## Calculated maximum zone-centre phonon frequency without LO shift, volume per atom and minimum optical phonon frequency of crystals of space group R-3 that contain oxygen

The table below lists the maximum zone-centre phonon frequency without LO shift, volume per atom and minimum optical phonon frequency of 7 crystals of space group R-3 that contain oxygen, calculated with PET-OMAD-S in UPET 0.3.1. The mean atomic mass follows from the chemical formula, so it does not depend on the calculations.

```json
[
  {"crystal": "MgSnB2O6", "max. phonon at Γ, no LO shift (cm⁻¹)": 1222.0, "volume per atom (Å³)": 9.62, "mean atomic mass (u)": 26, "min. optical phonon at Γ (cm⁻¹)": 211.4},
  {"crystal": "CaMgGe2O6", "max. phonon at Γ, no LO shift (cm⁻¹)": 639.2, "volume per atom (Å³)": 12.26, "mean atomic mass (u)": 31, "min. optical phonon at Γ (cm⁻¹)": 150.2},
  {"crystal": "MoTe3O12", "max. phonon at Γ, no LO shift (cm⁻¹)": 884.8, "volume per atom (Å³)": 12.79, "mean atomic mass (u)": 42, "min. optical phonon at Γ (cm⁻¹)": 92.4},
  {"crystal": "W3MoO12", "max. phonon at Γ, no LO shift (cm⁻¹)": 994.5, "volume per atom (Å³)": 13.74, "mean atomic mass (u)": 52, "min. optical phonon at Γ (cm⁻¹)": -236.5},
  {"crystal": "CrW3O12", "max. phonon at Γ, no LO shift (cm⁻¹)": 993.0, "volume per atom (Å³)": 12.58, "mean atomic mass (u)": 50, "min. optical phonon at Γ (cm⁻¹)": -383.2},
  {"crystal": "HfWH2O6", "max. phonon at Γ, no LO shift (cm⁻¹)": 1311.3, "volume per atom (Å³)": 8.95, "mean atomic mass (u)": 46, "min. optical phonon at Γ (cm⁻¹)": -1401.1},
  {"crystal": "ZrMoH2O6", "max. phonon at Γ, no LO shift (cm⁻¹)": 1287.1, "volume per atom (Å³)": 9.00, "mean atomic mass (u)": 29, "min. optical phonon at Γ (cm⁻¹)": -1424.0}
]
```

Crystals with a higher maximum zone-centre phonon frequency without LO shift tend to have a smaller volume per atom. One counterexample is W3MoO12, whose maximum zone-centre phonon frequency without LO shift of 994.5 cm⁻¹ is higher than that of CaMgGe2O6 (639.2 cm⁻¹). Its volume per atom of 13.74 Å³ is nevertheless larger than the 12.26 Å³ found for CaMgGe2O6. Among these crystals, W3MoO12 has the largest volume per atom, at 13.74 Å³, and HfWH2O6 the smallest, at 8.95 Å³. Where the table shows a negative phonon frequency, the mode is imaginary. This implies that the structure is not a stable one as it stands.